Calculations with PBE, run in Quantum ESPRESSO, provide the effective hole mass and effective electron mass of the 13 crystals that contain oxygen below. A separate method, PBEsol, supplies the relaxed crystal structures used here. The formula of each crystal fixes its mean atomic mass, so this column is not a calculated result.

```
crystal	structure	hole mass (mₑ)	electron mass (mₑ)	mean atomic mass (u)
ZrHfSn2O6	Fm-3m	0.4	0.2	60
ZrTiPb2O6	P4mm	0.5	0.9	65
ZrPbBi2O6	R32	0.6	2.8	81
ZrSO	P2_13	0.6	1.0	46
Mg3CdO4	Amm2	1.3	0.3	31
AlBi3O6	R3	1.6	1.3	75
Ti2GeSnO8	P-1	1.9	1.1	35
LuGa2InO6	P-3m1	2.0	0.3	53
Ga2InBiO6	P-3m1	2.1	0.3	56
Si3SnO8	P3m1	2.2	0.8	28
HfSi2SnO8	I-4m2	2.3	0.4	40
Si2As3PO14	P1	2.4	0.5	27
YPO4	I4_1/amd	2.8	1.5	31
```

The table places YPO4 at the top in effective hole mass with 2.8 mₑ and ZrHfSn2O6 at the bottom with 0.4 mₑ. A larger effective hole mass generally goes along with a lower mean atomic mass in this table, although the trend is not strict. Ga2InBiO6 runs against this trend. Its effective hole mass is larger than that of Mg3CdO4 (2.1 mₑ against 1.3 mₑ), yet its mean atomic mass is higher (56 u against 31 u).